Calculations with HSE06 in the unnamed code give the band gaps of the 8 crystals of space group Immm that contain nitrogen listed in the table below. Before these calculations were made, the structures were relaxed with r2SCAN, a different method. One column stands apart: the mean atomic mass is fixed by the formula and is not a result of the calculations.

\begin{tabular}{lrr}
\hline
crystal & mean atomic mass (u) & band gap (eV) \\
\hline
AlIn2N3 & 49.77 & 2.00 \\
Zr3CN2 & 52.28 & 0.00 \\
V3CN2 & 32.14 & 0.00 \\
Hf3CN2 & 95.92 & 0.00 \\
Y2AlN3 & 41.14 & 1.63 \\
Sc2AlN3 & 26.49 & 1.57 \\
Ti3CN2 & 30.60 & 0.00 \\
Sc2InN3 & 41.13 & 2.28 \\
\hline
\end{tabular}

Among the 4 crystals that contain carbon, the mean band gap is 0.00 eV. The remaining crystals have a mean of 1.87 eV. Between the band gap and the mean atomic mass no clear relation can be seen in this table.